Below are maximum atomic spin moment and density of states near the Fermi level for 15 films with (010) faces. The values come from r2SCAN calculations run in VASP. Geometries were taken from PBE relaxations done before these calculations.

```json
[
  {"crystal": "MoGeO4(010)", "crystal structure": "Cmmm", "film": "6.7 Å", "max. spin moment of an atom (μB)": 1.516, "DOS within 0.2 eV of the Fermi level (states/eV per atom)": 0.287},
  {"crystal": "ZrTiCrN3(010)", "crystal structure": "Imm2", "film": "8.8 Å", "max. spin moment of an atom (μB)": 3.211, "DOS within 0.2 eV of the Fermi level (states/eV per atom)": 0.279},
  {"crystal": "CoNiCuSn(010)", "crystal structure": "P2_1/m", "film": "4.3 Å", "max. spin moment of an atom (μB)": 1.930, "DOS within 0.2 eV of the Fermi level (states/eV per atom)": 0.694},
  {"crystal": "CoNiCu(010)", "crystal structure": "Imm2", "film": "3.6 Å", "max. spin moment of an atom (μB)": 2.043, "DOS within 0.2 eV of the Fermi level (states/eV per atom)": 0.659},
  {"crystal": "Na2CuO2(010)", "crystal structure": "Immm", "film": "6.8 Å", "max. spin moment of an atom (μB)": 0.584, "DOS within 0.2 eV of the Fermi level (states/eV per atom)": 0.141},
  {"crystal": "NbMnP(010)", "crystal structure": "Pnma", "film": "7.2 Å", "max. spin moment of an atom (μB)": 3.647, "DOS within 0.2 eV of the Fermi level (states/eV per atom)": 0.656},
  {"crystal": "CoAuSe4(010)", "crystal structure": "P2_1/c", "film": "12.0 Å", "max. spin moment of an atom (μB)": 1.511, "DOS within 0.2 eV of the Fermi level (states/eV per atom)": 0.449},
  {"crystal": "VNi2(010)", "crystal structure": "Immm", "film": "5.3 Å", "max. spin moment of an atom (μB)": 1.727, "DOS within 0.2 eV of the Fermi level (states/eV per atom)": 1.063},
  {"crystal": "CrAs(010)", "crystal structure": "–", "film": "7 Å, As at the surface", "max. spin moment of an atom (μB)": 3.378, "DOS within 0.2 eV of the Fermi level (states/eV per atom)": 0.375},
  {"crystal": "Cr2SbAs(010)", "crystal structure": "–", "film": "7 Å, Sb at the surface", "max. spin moment of an atom (μB)": 3.497, "DOS within 0.2 eV of the Fermi level (states/eV per atom)": 0.489},
  {"crystal": "ZrVW2Si4(010)", "crystal structure": "–", "film": "10 Å, V at the surface", "max. spin moment of an atom (μB)": 2.400, "DOS within 0.2 eV of the Fermi level (states/eV per atom)": 0.497},
  {"crystal": "TiVO4(010)", "crystal structure": "Cmmm", "film": "9.9 Å", "max. spin moment of an atom (μB)": 1.423, "DOS within 0.2 eV of the Fermi level (states/eV per atom)": 0.256},
  {"crystal": "Cr2AsP(010)", "crystal structure": "–", "film": "7 Å, P at the surface", "max. spin moment of an atom (μB)": 3.330, "DOS within 0.2 eV of the Fermi level (states/eV per atom)": 0.382},
  {"crystal": "Fe3CoNi2(010)", "crystal structure": "C2/m", "film": "7.2 Å", "max. spin moment of an atom (μB)": 3.171, "DOS within 0.2 eV of the Fermi level (states/eV per atom)": 0.855},
  {"crystal": "CoNi3Pd2(010)", "crystal structure": "Amm2", "film": "7.5 Å", "max. spin moment of an atom (μB)": 2.181, "DOS within 0.2 eV of the Fermi level (states/eV per atom)": 1.072}
]
```

- 3.647 μB for NbMnP(010) is the largest maximum atomic spin moment listed. The smallest is 0.584 μB, for Na2CuO2(010).
- Across these crystals, density of states near the Fermi level does not follow maximum atomic spin moment in any clear way.
- The maximum atomic spin moment of ZrTiCrN3(010) (3.211 μB) hardly differs from that of Fe3CoNi2(010) (3.171 μB). Their density of states near the Fermi level, at 0.279 states/eV per atom and 0.855 states/eV per atom, differs a good deal.
- Of the crystals listed, 3 contain oxygen. For them the maximum atomic spin moment averages 1.174 μB. The remaining crystals average 2.669 μB.